Band gap, effective hole mass and effective electron mass of crystals that contain boron

The table below lists 12 crystals that contain boron with their band gap, effective hole mass and effective electron mass. All values were calculated with PBE in Quantum ESPRESSO 7.5.

\begin{tabular}{lrrrr}
\hline
crystal & structure & band gap (eV) & hole mass (mₑ) & electron mass (mₑ) \\
\hline
B2PN & P-4m2 & 0.5 & 0.279 & 0.29 \\
AlB5P6 & Cm & 1.0 & 0.305 & 0.32 \\
InB2P3 & R3 & 0.5 & 0.343 & 0.38 \\
Al5BN6 & P3m1 & 4.0 & 0.827 & 0.35 \\
AlB3N4 & R3m & 2.9 & 0.912 & 0.47 \\
Y2Al3BN6 & P3m1 & 1.2 & 0.948 & 0.25 \\
ScBN2 & Pna2\_1 & 1.8 & 1.058 & 0.99 \\
SnPbB2O6 & R-3 & 3.1 & 1.934 & 0.52 \\
KBe2BCl2O3 & R32 & 5.7 & 2.130 & 0.50 \\
KBe2BH2O3 & R32 & 4.8 & 2.213 & 0.76 \\
LiPbBO4 & I-4 & 1.3 & 2.762 & 0.62 \\
NaLi7B4O10 & P1 & 4.5 & 2.919 & 0.69 \\
\hline
\end{tabular}

Looking at the effective electron mass column, the values range from 0.25 mₑ for Y2Al3BN6 up to 0.99 mₑ for ScBN2. In most cases, the crystal with the larger effective hole mass also has the larger effective electron mass. This does not hold for Y2Al3BN6 and InB2P3. The effective hole mass of Y2Al3BN6 is larger (0.948 mₑ against 0.343 mₑ), but its effective electron mass of 0.25 mₑ is smaller than the 0.38 mₑ of InB2P3. Among the entries, 4 crystals contain aluminium. Their effective electron mass averages 0.35 mₑ, and that of the other crystals 0.59 mₑ.